## The effective electron mass, mean nearest-neighbour distance and minimum direct gap of crystals that contain oxygen

Calculations with PBEsol in VASP supplied the effective electron mass, mean nearest-neighbour distance and minimum direct gap for the 16 crystals that contain oxygen listed here. No calculation was needed for the mean atomic mass, which is fixed by the composition of each crystal.

```
crystal	structure	mean atomic mass (u)	electron mass (mₑ)	mean nearest-neighbour distance (Å)	minimum direct gap (eV)
Zr2HfSiO8	Pmmm	43	0.6	1.9685	1.6
SrZnSn2O6	R3	49	0.2	2.0904	1.8
Na2La2Ti3O10	I4/mmm	37	0.6	2.0003	2.2
AuSbP2O7	C2	45	1.2	1.6663	2.3
TiSnO4	C2	38	0.8	1.8610	2.3
NaLaHfTiO6	F-43m	48	0.6	2.1148	2.4
Li4SnO4	P-1	23	0.5	1.9486	2.6
Hf2SnPb3O9	P4mm	83	0.3	2.1373	2.6
Ba2SrSeO6	R-3	54	0.5	2.0969	2.7
HfGa4O8	C2/m	45	0.3	1.8943	2.9
SiGe2SnO8	P3	35	0.5	1.7044	2.9
YScGa2O6	P-3m1	37	0.4	1.9811	3.0
Zr2NbAlO8	I-4	36	1.3	1.8946	3.2
La3YAl4O12	Im-3m	40	0.5	2.0282	3.3
ZrHf3O8	R-3m	63	1.0	2.1722	3.7
LaY2ScO6	P3m1	46	1.3	2.2428	3.8
```

- The mean nearest-neighbour distance ranges from 1.6663 Å for AuSbP2O7 to 2.2428 Å for LaY2ScO6.
- A larger mean nearest-neighbour distance usually goes along with a higher mean atomic mass, although the pattern is not strict.
- The trend fails for Na2La2Ti3O10 against AuSbP2O7: Na2La2Ti3O10 leads in mean nearest-neighbour distance (2.0003 Å against 1.6663 Å), but its mean atomic mass is lower (37 u against 45 u).
- A close match in mean nearest-neighbour distance does not guarantee a close match in mean atomic mass. NaLaHfTiO6 and Hf2SnPb3O9 lie at 2.1148 Å and 2.1373 Å in the one, yet at 48 u and 83 u in the other.